The table lists the density and mean nearest-neighbour distance of 6 crystals that contain nitrogen, calculated with revPBE in ABINIT.

\begin{tabular}{lrrr}
\hline
crystal & structure & density (g/cm³) & mean nearest-neighbour distance (Å) \\
\hline
MgSiN2 & P3m1 & 2.965 & 1.7987 \\
MgGeN2 & P3m1 & 4.128 & 1.9010 \\
ScGaN2 & P3m1 & 4.415 & 2.0188 \\
GaInN2 & P3m1 & 6.215 & 2.0321 \\
VN & WC type & 6.191 & 2.0708 \\
MgSnN2 & P3m1 & 4.808 & 2.0764 \\
\hline
\end{tabular}

Ordered by density, the crystals fall roughly into the same order of mean nearest-neighbour distance. The trend does not hold for GaInN2 relative to MgSnN2. The density is higher for GaInN2 (6.215 g/cm³) than for MgSnN2 (4.808 g/cm³), while the mean nearest-neighbour distance is smaller for GaInN2 (2.0321 Å) than for MgSnN2 (2.0764 Å). Splitting the table into the 3 crystals that contain magnesium and the rest gives a mean density of 3.967 g/cm³ for the first group and 5.607 g/cm³ for the second.